# A table of surface energy, work function, maximum atomic spin moment and density of states near the Fermi level for films that contain platinum

The values in the following table, the surface energy, work function, maximum atomic spin moment and density of states near the Fermi level of 8 films that contain platinum, were obtained from PBEsol calculations in VASP.

| crystal | crystal structure | film | surface energy (J/m²) | work function (eV) | max. spin moment of an atom (μB) | DOS within 0.2 eV of the Fermi level (states/eV per atom) |
|---|---|---|---|---|---|---|
| Fe2CoPt(001) | Cmcm | 4.1 Å | 2.1 | 4.9 | 3.00 | 0.84 |
| MnPt3(111) | Cu3Au type | 20.1 Å | 2.0 | 5.3 | 3.90 | 0.86 |
| NiCu2Pt(010) | Cm | 4.0 Å | 2.2 | 4.8 | 0.68 | 0.93 |
| AlCo2Pt(100) | I4/mmm | 3.6 Å | 2.3 | 4.7 | 1.52 | 1.16 |
| Co3Ni2Pt(001) | I4_1/amd | 15.8 Å | 2.8 | 4.8 | 1.92 | 1.24 |
| FeCo2Pt3(110) | P4/mmm | 3.8 Å | 2.5 | 5.2 | 3.08 | 1.27 |
| Ni3Pt2(001) | C2/m | 12.4 Å | 2.5 | 4.9 | 0.76 | 1.54 |
| NiPt(110) | P4/mmm | 17.1 Å | 2.4 | 5.4 | 0.76 | 1.61 |

Of the crystals in the table, NiPt(110) has the highest density of states near the Fermi level, at 1.61 states/eV per atom, while Fe2CoPt(001) has the lowest, at 0.84 states/eV per atom. Crystals with a higher surface energy tend to have a higher density of states near the Fermi level as well.

Not every pair fits, however. Compared with NiPt(110), Co3Ni2Pt(001) has the higher surface energy, 2.8 J/m² against 2.4 J/m², and still its density of states near the Fermi level of 1.24 states/eV per atom is lower than the 1.61 states/eV per atom of NiPt(110). If we separate the 4 crystals that contain nickel from the rest, their mean density of states near the Fermi level is 1.33 states/eV per atom, compared with 1.03 states/eV per atom for the rest.